## A table of crystals of space group Cmcm and their Drude plasma energy and phonon-limited resistivity at 300 K

This table covers 9 crystals of space group Cmcm. Its columns show the Drude plasma energy and phonon-limited resistivity at 300 K. Each value is the result of a calculation with PBEsol, done in the unnamed plane-wave code.

| crystal | Drude plasma energy (eV) | resistivity from phonons at 300 K (μΩ cm) |
|---|---|---|
| AlCu2 | 7.81 | 4.70 |
| InAg2 | 7.87 | 5.80 |
| TaB | 5.15 | 8.56 |
| NbB | 4.92 | 8.95 |
| VB | 4.17 | 9.12 |
| Ni2W | 3.35 | 17.31 |
| HfB | 4.94 | 19.34 |
| NbP | 4.56 | 28.54 |
| TaSi2 | 4.67 | 37.56 |

The Drude plasma energy and the phonon-limited resistivity at 300 K tend to move in opposite directions. Where the Drude plasma energy is higher, the phonon-limited resistivity at 300 K is usually lower. The tendency does not hold for TaSi2 and Ni2W. With 4.67 eV against 3.35 eV, TaSi2 has the higher Drude plasma energy, but with 37.56 μΩ cm against 17.31 μΩ cm, its phonon-limited resistivity at 300 K is higher. HfB and VB also go against the trend. HfB has the higher Drude plasma energy, 4.94 eV against 4.17 eV. Yet its phonon-limited resistivity at 300 K is higher, at 19.34 μΩ cm against 9.12 μΩ cm.